Calculated shear modulus, longitudinal speed of sound and transverse speed of sound of crystals that contain nitrogen

We calculated the shear modulus, longitudinal speed of sound and transverse speed of sound for 6 crystals that contain nitrogen and collected the results in the table below. The method was PET-MAD-S 1.6, and the program was UPET 0.3.1.

```
crystal,shear modulus (GPa),longitudinal speed of sound (km/s),transverse speed of sound (km/s)
Nb3V2CN4 (Amm2),205,8.564,5.28
TaNb3As2N2 (Cm),140,6.473,3.85
Hf3NbN4 (C2/c),129,5.705,3.22
Mg4SiGe3N8 (P1),97,8.411,4.86
Ga2PN (P-4m2),71,6.602,3.77
Al2Ga4In2As5N3 (Pm),46,5.248,2.92
```

- When we sorted the crystals by shear modulus, the transverse speed of sound mostly rose along with it: where the shear modulus was higher, the transverse speed of sound was usually higher too.
- The trend breaks for TaNb3As2N2 and Mg4SiGe3N8. Although the shear modulus of TaNb3As2N2 is higher (140 GPa, compared with 97 GPa for Mg4SiGe3N8), the transverse speed of sound of TaNb3As2N2 is lower (3.85 km/s, compared with 4.86 km/s).
- Looking down the shear modulus column, we found the largest value for Nb3V2CN4 (205 GPa) and the smallest for Al2Ga4In2As5N3 (46 GPa).
- Among the crystals, 3 contain niobium. Their mean shear modulus was 158 GPa, while the others had a mean shear modulus of 71 GPa.